Calculations with r2SCAN+rVV10 in the unnamed plane-wave code give the change in volume per atom, distance to the site's neighbours and maximum gap near the Fermi level of the 17 point defects in crystals that contain germanium collected in the table.

\begin{tabular}{lrrrrr}
\hline
crystal & crystal structure & defect & change in volume (\%) & mean distance to neighbours (Å) & max. gap near the Fermi level (eV) \\
\hline
GeSb2Te4 & R3m & Na-doped, cell of 49 atoms & 0.0 & 3.08 & 0.21 \\
Ge2Sn4Te3Se3 & Pm & Sb-doped, cell of 24 atoms & 1.4 & 3.07 & 0.24 \\
Ge2As2Te5 & P-3m1 & 12.5\% Sb & 1.0 & 3.02 & 0.28 \\
GeTe & R3m & 6.25\% Fe & -1.0 & 2.92 & 0.39 \\
GeS & Pnma & Bi-doped, cell of 32 atoms & 0.3 & 2.72 & 0.80 \\
GeSnSeS & Pm & In-doped, cell of 32 atoms & 0.3 & 2.68 & 0.51 \\
Al6Ge5 & R-3c & Zn-doped, cell of 44 atoms & -0.2 & 2.59 & 0.58 \\
Ge4SnTe4Se & R3m & As-doped, cell of 30 atoms & -2.9 & 2.58 & 0.43 \\
Si2Ge3Sn & Cm & Al-doped, cell of 36 atoms & 0.4 & 2.48 & 0.45 \\
CdGeP2 & I-42d & Si-doped, cell of 32 atoms & 0.5 & 2.48 & 0.81 \\
Si2Ge & P3m1 & As-doped, cell of 54 atoms & 0.0 & 2.44 & 0.60 \\
GeSe & Pnma & Zn-doped, cell of 32 atoms & 0.8 & 2.37 & 1.15 \\
GeNi2O4 & spinel & Cl-doped, cell of 56 atoms & 2.1 & 2.28 & 0.35 \\
GeSnO4 & Cmmm & In-doped, cell of 24 atoms & 4.8 & 2.12 & 1.93 \\
Sc2Ge2O7 & C2/m & S-doped, cell of 33 atoms & 1.3 & 2.11 & 4.19 \\
Li2GeO3 & Cmc2\_1 & Al-doped, cell of 36 atoms & -0.2 & 1.75 & 3.90 \\
GeO2 & P4\_12\_12 & P-doped, cell of 24 atoms & 0.8 & 1.54 & 3.96 \\
\hline
\end{tabular}

Crystals with a larger distance to the site's neighbours mostly have a smaller maximum gap near the Fermi level. Not every pair fits, however. For Bi-doped GeS and Cl-doped GeNi2O4 the distance to the site's neighbours is 2.72 Å and 2.28 Å, and the maximum gap near the Fermi level is 0.80 eV and 0.35 eV, so the larger distance to the site's neighbours here goes with the larger maximum gap near the Fermi level.

Of all the crystals listed, Na-doped GeSb2Te4 has the largest distance to the site's neighbours (3.08 Å) and P-doped GeO2 the smallest (1.54 Å). Although In-doped GeSnO4 and S-doped Sc2Ge2O7 are almost alike in distance to the site's neighbours (2.12 Å against 2.11 Å), they are clearly apart in maximum gap near the Fermi level, with 1.93 eV and 4.19 eV.